## Table of maximum zone-centre phonon frequency without LO shift, volume per atom and formation energy for crystals that contain iridium

Using UPET with PET-OMat-S, we computed maximum zone-centre phonon frequency without LO shift, volume per atom and formation energy for 9 crystals that contain iridium. The values follow. The column of mean atomic mass needs no calculation, since the formula fixes it.

| crystal | structure | mean atomic mass (u) | max. phonon at Γ, no LO shift (cm⁻¹) | volume per atom (Å³) | formation energy (eV/atom) |
|---|---|---|---|---|---|
| Fe2Ni4PdIr | Pmmm | 80.64 | 254.2 | 12.22 | -0.016 |
| Ir4Si3Ge | R3 | 115.72 | 327.8 | 13.97 | -0.465 |
| Ni2PdIrSi2Ge2 | Pm | 77.18 | 365.9 | 14.33 | -0.426 |
| CuIrMo2 | Pmm2 | 111.92 | 238.4 | 14.45 | -0.050 |
| Ni2Ir3Si10 | I4/mmm | 64.99 | 403.9 | 14.69 | -0.448 |
| IrRuSi4 | R-3m | 67.61 | 347.2 | 15.54 | -0.401 |
| IrGeP | Pmn2_1 | 98.61 | 452.1 | 16.25 | -0.496 |
| LaIrSi3 | I4mm | 83.08 | 372.9 | 18.28 | -0.858 |
| SrIr2 | cubic Laves | 157.35 | 174.8 | 19.41 | -0.260 |

Values of maximum zone-centre phonon frequency without LO shift run from 174.8 cm⁻¹ (SrIr2) up to 452.1 cm⁻¹ (IrGeP). A higher formation energy mostly goes with a lower maximum zone-centre phonon frequency without LO shift. Compared with SrIr2, Fe2Ni4PdIr has a higher formation energy (-0.016 eV/atom, -0.260 eV/atom) and still a higher maximum zone-centre phonon frequency without LO shift (254.2 cm⁻¹, 174.8 cm⁻¹). Averaged over the 5 crystals that contain silicon, the maximum zone-centre phonon frequency without LO shift is 363.5 cm⁻¹. For the rest it is 279.9 cm⁻¹.